### Computed density, formation energy and volume per atom for crystals of two elements

Below are density, formation energy and volume per atom of 8 crystals of two elements. The values come from PET-MAD-S 1.6 calculations run in UPET 0.3.1. Mean atomic mass is not a calculated result. It follows from the formula.

| crystal | structure | density (g/cm³) | formation energy (eV/atom) | volume per atom (Å³) | mean atomic mass (u) |
|---|---|---|---|---|---|
| BeF2 | fluorite | 3.4 | -2.605 | 7.7 | 16 |
| Nb2N3 | P-3m1 | 7.3 | -0.928 | 10.4 | 46 |
| V3Ru | Cmcm | 8.0 | -0.310 | 13.2 | 63 |
| CaCu5 | F-43m | 6.9 | -0.038 | 14.3 | 60 |
| Al3Cu | C2/m | 4.1 | -0.062 | 14.6 | 36 |
| TaMo5 | P2/m | 11.4 | -0.056 | 16.1 | 110 |
| ZrP | P6_3/mmc | 5.4 | -1.568 | 18.7 | 61 |
| SiSn | CsCl type | 5.9 | 0.676 | 20.8 | 73 |

A larger volume per atom generally goes with a higher mean atomic mass, though not in every case. Al3Cu and V3Ru break the pattern. Volume per atom: 14.6 Å³ for Al3Cu, 13.2 Å³ for V3Ru. Mean atomic mass: 36 u for Al3Cu, 63 u for V3Ru, so the mean atomic mass of Al3Cu is lower. At the top of the volume per atom range is SiSn with 20.8 Å³. At the bottom is BeF2 with 7.7 Å³.